Listed below are 9 point defects in crystals that contain cobalt with their maximum shift of a host atom, outward shift of the neighbours and maximum atomic spin moment, each worked out in the unnamed plane-wave code with PBE.

| crystal | crystal structure | defect | max. shift of a host atom (Å) | mean outward shift of neighbours (Å) | max. spin moment of an atom (μB) |
|---|---|---|---|---|---|
| LiCoF4 | P2_1/c | Li vacancy, cell of 35 atoms | 0.211 | 0.14 | 2.8 |
| La2FeCoSi2 | P-4m2 | Si-on-Fe antisite, cell of 24 atoms | 0.123 | 0.11 | 0.1 |
| ScTaFeCo | P4mm | Co-on-Ta antisite, cell of 32 atoms | 0.119 | 0.03 | 1.7 |
| Al2CoCu | P4/mmm | Al-on-Cu antisite, cell of 32 atoms | 0.110 | 0.02 | 0.5 |
| TiAl2Co3 | Pmma | Co-on-Al antisite (site 2 of 2), cell of 24 atoms | 0.062 | −0.01 | 1.6 |
| Al3FeCo4 | Im-3m | Co-on-Al antisite, cell of 32 atoms | 0.028 | −0.03 | 2.7 |
| FeCo | R-3m | Fe-on-Co antisite, cell of 32 atoms | 0.022 | 0.02 | 2.6 |
| CoNiPt | P3m1 | Co-on-Ni antisite, cell of 27 atoms | 0.019 | −0.01 | 1.9 |
| MnFe2Co6Si3 | I4/mmm | Mn-on-Co antisite (next to 2 Fe, 2 Mn and 4 Si), cell of 24 atoms | 0.013 | −0.01 | 2.9 |

The outward shift of the neighbours and the maximum shift of a host atom mostly go up together in this table: a larger outward shift of the neighbours usually comes with a larger maximum shift of a host atom. Not every crystal fits, though. The Fe-on-Co antisite in FeCo has a larger outward shift of the neighbours than the Co-on-Al antisite in TiAl2Co3 (0.02 Å against −0.01 Å), yet a smaller maximum shift of a host atom (0.022 Å against 0.062 Å). No crystal here goes above the outward shift of the neighbours of the Li vacancy in LiCoF4, which is 0.14 Å, or below that of the Co-on-Al antisite in Al3FeCo4, which is −0.03 Å.